## Crystals of space group P-43m, with formation energy, band gap and volume per atom

We calculated the formation energy, band gap and volume per atom of 9 crystals of space group P-43m with PBE+D3(BJ), using CP2K. The table collects the results.

```
crystal   formation energy (eV/atom)  band gap (eV)  volume per atom (Å³)
NaLi7O4                        -1.82           4.66                  8.74
KLi7O4                         -1.65           4.08                  9.83
GeSn4C3                         0.85           0.00                 19.28
Ga4AsP3                        -0.41           1.27                 21.04
Ga4As3P                        -0.34           0.64                 22.40
Zn4Te3Se                       -0.44           1.05                 27.06
Al4Sb3As                       -0.14           0.79                 27.54
In4SbP3                        -0.10           0.00                 27.97
Mg4GeBr4                       -0.81           0.72                 29.17
```

Crystals with a higher formation energy mostly have a smaller band gap. Mg4GeBr4 and Ga4AsP3 are one counterexample. The formation energy of Ga4AsP3 (-0.41 eV/atom) is higher than that of Mg4GeBr4 (-0.81 eV/atom), but the band gap of Ga4AsP3 (1.27 eV) is larger than that of Mg4GeBr4 (0.72 eV). Band gaps calculated with PBE+D3(BJ) are usually smaller than measured ones.